**A table of calculated mean nearest-neighbour distance and density for crystals of four elements**

Using SIESTA and PBE, we determined the mean nearest-neighbour distance and density of 11 crystals of four elements. The table summarizes these results. The column for mean atomic mass followed from the composition alone and did not depend on the calculations.

<table>
<tr><th>crystal</th><th>mean nearest-neighbour distance (Å)</th><th>mean atomic mass (u)</th><th>density (g/cm³)</th></tr>
<tr><td>Ca2TiMoO6 (I4/m)</td><td>2.078</td><td>32.0</td><td>4.5</td></tr>
<tr><td>KLiNb2O6 (R32)</td><td>2.099</td><td>32.8</td><td>4.4</td></tr>
<tr><td>ZnCdSn2O6 (R3)</td><td>2.103</td><td>51.1</td><td>6.6</td></tr>
<tr><td>BaZr2PbO6 (Pmm2)</td><td>2.207</td><td>62.3</td><td>6.8</td></tr>
<tr><td>ZrTaCN (R3m)</td><td>2.241</td><td>74.5</td><td>10.5</td></tr>
<tr><td>In5BAs4P2 (P1)</td><td>2.400</td><td>78.9</td><td>4.9</td></tr>
<tr><td>RbFeNiAs2 (I-4m2)</td><td>2.581</td><td>70.0</td><td>5.5</td></tr>
<tr><td>Na6LiAgS4 (C2/m)</td><td>2.588</td><td>31.7</td><td>2.2</td></tr>
<tr><td>CdHgSeS (P3m1)</td><td>2.590</td><td>106.0</td><td>6.3</td></tr>
<tr><td>CoCu2AuSn4 (P3m1)</td><td>2.626</td><td>107.2</td><td>9.1</td></tr>
<tr><td>LuScAu2Sn2 (P-4m2)</td><td>2.846</td><td>141.9</td><td>9.9</td></tr>
</table>

Of the crystals listed, LuScAu2Sn2 had the largest mean nearest-neighbour distance (2.846 Å) and Ca2TiMoO6 the smallest (2.078 Å). The data showed a general tendency for the mean nearest-neighbour distance to be larger where the mean atomic mass was higher. The comparison of BaZr2PbO6 with Na6LiAgS4 ran counter to this: a mean atomic mass of 62.3 u against 31.7 u came with a mean nearest-neighbour distance of 2.207 Å against 2.588 Å, so the mean nearest-neighbour distance of BaZr2PbO6 was smaller. A close match in mean atomic mass between Ca2TiMoO6 (32.0 u) and Na6LiAgS4 (31.7 u) was not reflected in the mean nearest-neighbour distance, which was 2.078 Å and 2.588 Å, respectively.